For 8 crystals that contain cadmium, the table reports the band gap and effective hole mass. These are calculated values: SIESTA was used with RPBE throughout. Before these calculations, all structures were relaxed with a different method, PBE.

```
crystal             band gap (eV)  hole mass (mₑ)
MnCdO3 (I4/mcm)              0.30           2.419
Cd2HgSeS2 (P3m1)             0.45           0.162
Mg2Cd2HgSe5 (P3m1)           0.55           0.264
ZnCdPb6Se8 (P2/m)            0.62           0.208
BeCdHgTe3 (P3m1)             0.67           0.163
Cd5Se4S (R3m)                0.81           0.222
Mg2ZnCdS4 (P3m1)             2.22           0.628
Mg5CdO6 (P2/m)               2.81           1.166
```

Comparing the effective hole mass with the band gap across the table, no clear pattern appears. Of all crystals in the table, Mg5CdO6 has the largest band gap (2.81 eV) and MnCdO3 the smallest (0.30 eV). Averaged over the 3 crystals that contain magnesium, the band gap is 1.86 eV. For the remaining crystals the mean is 0.57 eV.

Band gaps calculated with RPBE are usually smaller than measured ones.